# Computed elastic constant C33, elastic constant C13 and density for a set of crystals that contain magnesium

Calculations with PBEsol in Quantum ESPRESSO gave the elastic constant C33, elastic constant C13 and density of the 6 crystals that contain magnesium shown below.

```
crystal    structure  C33 (GPa)  C13 (GPa)  density (g/cm³)
SrMgTe2         R-3m       71.8      28.70              5.0
MgHgSe2         P3m1       73.8      34.85              5.8
MgCdSe2         P3m1       75.2      35.74              4.5
Mg3Se2S         P3m1       83.4      34.64              2.9
MgZn2SeS2       P3m1      117.8      42.06              3.9
MgCl2       P6_3/mmc      143.0      13.29              2.1
```

Crystals with a higher elastic constant C33 tend to have a lower density. An exception is MgHgSe2. With a higher elastic constant C33 than SrMgTe2 (73.8 GPa and 71.8 GPa), it has the higher density (5.8 g/cm³ and 5.0 g/cm³). The density ranges from 2.1 g/cm³ for MgCl2 to 5.8 g/cm³ for MgHgSe2.